I computed the change in volume per atom and distance to the site's neighbours of 11 point defects in crystals that contain silicon at the PET-OMAD-S level with UPET, and the table below summarizes the values.

| crystal | crystal structure | defect | change in volume (%) | mean distance to neighbours (Å) |
|---|---|---|---|---|
| TaSiC2 | P3m1 | 8.33% In | 0.58 | 2.2024 |
| Si | diamond | 3.12% P | -0.57 | 2.3319 |
| PtSi | Pnma | 25% Ga | 1.17 | 2.6330 |
| BaSi2 | P4_332 | 6.25% Ga | 0.58 | 2.4844 |
| SiGeSn2 | P3m1 | 6.25% In | -0.42 | 2.6975 |
| Ni2Si | Pnma | 25% Al | 1.09 | 2.4478 |
| Si2GeC | Cm | 16.7% B | 0.91 | 1.9925 |
| Si5Sn3 | P3m1 | 16.7% Al | -2.47 | 2.5058 |
| Mo5Si3 | I4/mcm | Ge-doped, cell of 48 atoms | 0.32 | 2.5773 |
| Si2Sn | F222 | 10% Bi, +1.6% biaxial strain in the (110) plane | 0.60 | 2.6924 |
| Si2Ge2SnC | Cm | Al-doped, cell of 36 atoms | -1.56 | 2.3200 |

The distance to the site's neighbours and the change in volume per atom do not appear to be related in any clear way here. The distance to the site's neighbours ranges from 1.9925 Å for Si2GeC with 16.7% B to 2.6975 Å for SiGeSn2 with 6.25% In.

Separating the 3 crystals that contain carbon from the rest gives mean distances to the site's neighbours of 2.1716 Å and 2.5463 Å, respectively. The distance to the site's neighbours of BaSi2 with 6.25% Ga (2.4844 Å) is close to that of Si5Sn3 with 16.7% Al (2.5058 Å), whereas the change in volume per atom is 0.58 % for BaSi2 with 6.25% Ga and -2.47 % for Si5Sn3 with 16.7% Al.